**Computed transverse speed of sound and density of crystals of three elements**

For 11 crystals of three elements, the table gives transverse speed of sound and density. The values come from PBE calculations run in CP2K 2026.2.

```
crystal         structure  transverse speed of sound (km/s)  density (g/cm³)
NbCuO3               R-3c                              2.82             5.95
SiGe2Pb             F-43m                              2.21             5.78
Si2N2O               Imm2                              5.69             2.73
SrTiO3   cubic perovskite                              4.71             4.95
TaNbP2               Pmm2                              3.75             8.72
YSc2N3               Immm                              5.25             4.83
LuYF6                P2/m                              2.71             5.33
ZrSnO3   cubic perovskite                              3.59             5.84
Cd4TeS3             P-43m                              1.82             4.88
SnPbO3   cubic perovskite                              3.03             8.70
CsSrF3   cubic perovskite                              2.25             4.02
```

Across these crystals, knowing the transverse speed of sound says little about the density. The highest transverse speed of sound in the table belongs to Si2N2O, at 5.69 km/s, and the lowest to Cd4TeS3, at 1.82 km/s.